Maximum gap near the Fermi level and maximum atomic spin moment of point defects in crystals that contain oxygen

I calculated the maximum gap near the Fermi level and maximum atomic spin moment of 19 point defects in crystals that contain oxygen with PBEsol, using VASP, and the table lists the results.

```
crystal    crystal structure                                      defect  max. gap near the Fermi level (eV)  max. spin moment of an atom (μB)
SiCO4                     P1                  Al-doped, cell of 24 atoms                                 6.0                               0.1
SiO2                      C2                  Ga-doped, cell of 24 atoms                                 5.3                               0.2
Mg2HfSiO6                 R3         Mg-on-Si antisite, cell of 40 atoms                                 4.9                               0.2
LuAsO4              I4_1/amd                  Ge-doped, cell of 48 atoms                                 3.7                               0.1
SiGeN2O                   Cc                                    16.7% Ga                                 3.5                               0.1
CaWO4                 I4_1/a                                      25% Bi                                 3.4                               0.3
AlGaO3                    Cm                  Zn-doped, cell of 30 atoms                                 3.1                               0.1
LuPO4               I4_1/amd                  Ti-doped, cell of 36 atoms                                 2.9                               0.9
TaNbO5                Pmc2_1                  Hf-doped, cell of 28 atoms                                 2.7                               0.1
AlGa3O6                   Cm                Al vacancy, cell of 39 atoms                                 2.4                               0.5
CsNbWO6                 Imma  O vacancy (next to 2 Nb), cell of 35 atoms                                 2.4                               0.3
BaSrHf2O6               Cmmm                                     16.7% N                                 2.4                               0.5
TiO2                  P2_1/c                Ti vacancy, cell of 23 atoms                                 1.9                               0.7
AgCNO                    R3m            H interstitial, cell of 33 atoms                                 1.4                               0.3
In2PO5                   P-1                   N-doped, cell of 32 atoms                                 1.1                               0.2
LiO                 P6_3/mmc                  Co-doped, cell of 72 atoms                                 0.6                               1.7
Al2CoO4               spinel         Co-on-Al antisite, cell of 28 atoms                                 0.6                               2.5
TiMnO3                   R3c                  Bi-doped, cell of 40 atoms                                 0.5                               4.2
RbCuO                 I4/mmm                                       25% N                                 0.5                               0.3
```

I see a general tendency for the maximum atomic spin moment to be smaller in crystals whose maximum gap near the Fermi level is larger. Ti-doped LuPO4 has a larger maximum gap near the Fermi level than N-doped In2PO5 (2.9 eV against 1.1 eV), yet its maximum atomic spin moment is larger: 0.9 μB against 0.2 μB. A mean maximum gap near the Fermi level of 4.9 eV for the 4 crystals that contain silicon stands against a mean of 2.0 eV for all others.